Mean nearest-neighbour distance and elastic constant C44 of crystals of three elements

Here are 16 crystals of three elements. The mean nearest-neighbour distance and elastic constant C44 in each row come from SevenNet-l3i5 calculations run in SevenNet.

```
crystal            mean nearest-neighbour distance (Å)  C44 (GPa)
Si7GeC8 (P3m1)                                   1.902     106.12
ZnGa2O4 (spinel)                                 2.008      98.48
NbAlRu2 (P4/mmm)                                 2.662      98.22
V2ZnAl (P4/mmm)                                  2.662      90.33
AlRu2Mo (Heusler)                                2.650      86.50
FeNi2Si (Heusler)                                2.461      48.76
Ta3NbAl4 (I4/mmm)                                2.864      48.60
Sc2ZnAl (P4/mmm)                                 2.890      43.86
SrSnF4 (R-3m)                                    2.519      28.88
CdSbO3 (R3)                                      2.113      27.45
CdPbSe2 (R-3m)                                   2.945      24.88
Ta6AgAu (Pm-3)                                   2.694      20.24
BaPt4O8 (R-3m)                                   2.135      17.66
Sr4Sb2O (I4/mmm)                                 2.864      15.89
MgZnSe2 (R3m)                                    2.512      14.10
YAgO2 (R-3m)                                     2.142      10.02
```

Knowing the mean nearest-neighbour distance of a crystal in this table tells us little about its elastic constant C44. The mean nearest-neighbour distance ranges from 1.902 Å for Si7GeC8 up to 2.945 Å for CdPbSe2. NbAlRu2 and Ta6AgAu have nearly the same mean nearest-neighbour distance, 2.662 Å and 2.694 Å, but clearly different elastic constants C44: 98.22 GPa against 20.24 GPa.